We calculated the electron affinity and minimum direct gap of 11 films with (001) faces with PBEsol, running the calculations in Quantum ESPRESSO. The table gathers the results.

```json
[
  {"crystal": "ZrTiO4(001)", "crystal structure": "C2/m", "film": "14.4 Å", "electron affinity (eV)": 3.661, "minimum direct gap (eV)": 2.84},
  {"crystal": "TiO2(001)", "crystal structure": "P4_2/mnm", "film": "7.4 Å", "electron affinity (eV)": 4.100, "minimum direct gap (eV)": 1.69},
  {"crystal": "NaScSi2O6(001)", "crystal structure": "C2/c", "film": "10.3 Å", "electron affinity (eV)": 3.262, "minimum direct gap (eV)": 2.42},
  {"crystal": "NaTaO3(001)", "crystal structure": "Pnma", "film": "10.9 Å", "electron affinity (eV)": 3.405, "minimum direct gap (eV)": 2.97},
  {"crystal": "Ge2SnO6(001)", "crystal structure": "C2/c", "film": "8.0 Å", "electron affinity (eV)": 5.994, "minimum direct gap (eV)": 1.09},
  {"crystal": "KCl(001)", "crystal structure": "rock salt", "film": "12.4 Å", "electron affinity (eV)": 1.217, "minimum direct gap (eV)": 5.03},
  {"crystal": "YNbO4(001)", "crystal structure": "P2/c", "film": "7.9 Å", "electron affinity (eV)": 3.641, "minimum direct gap (eV)": 3.68},
  {"crystal": "PbSe(001)", "crystal structure": "rock salt", "film": "15.3 Å", "electron affinity (eV)": 3.860, "minimum direct gap (eV)": 0.59},
  {"crystal": "ScGaO3(001)", "crystal structure": "Pnma", "film": "7.5 Å", "electron affinity (eV)": 3.695, "minimum direct gap (eV)": 2.91},
  {"crystal": "CsCl(001)", "crystal structure": "rock salt", "film": "3.4 Å", "electron affinity (eV)": 1.164, "minimum direct gap (eV)": 4.54},
  {"crystal": "BiVO4(001)", "crystal structure": "I4_1/a", "film": "8.7 Å", "electron affinity (eV)": 5.181, "minimum direct gap (eV)": 2.08}
]
```

Of all the crystals listed, Ge2SnO6(001) has the largest electron affinity and CsCl(001) the smallest electron affinity, with 5.994 eV and 1.164 eV. In this table, electron affinity and minimum direct gap tend to pull against each other, with a larger electron affinity in most cases pairing with a smaller minimum direct gap. YNbO4(001) and NaScSi2O6(001) run against this tendency. YNbO4(001) has the larger electron affinity of the two (3.641 eV and 3.262 eV), while its minimum direct gap is larger (3.68 eV and 2.42 eV). Judging by electron affinity alone, you might expect the trend to hold for BiVO4(001) and PbSe(001), since BiVO4(001) has the larger electron affinity (5.181 eV against 3.860 eV). It does not hold here either: the minimum direct gap of BiVO4(001), 2.08 eV, is larger than the 0.59 eV found for PbSe(001).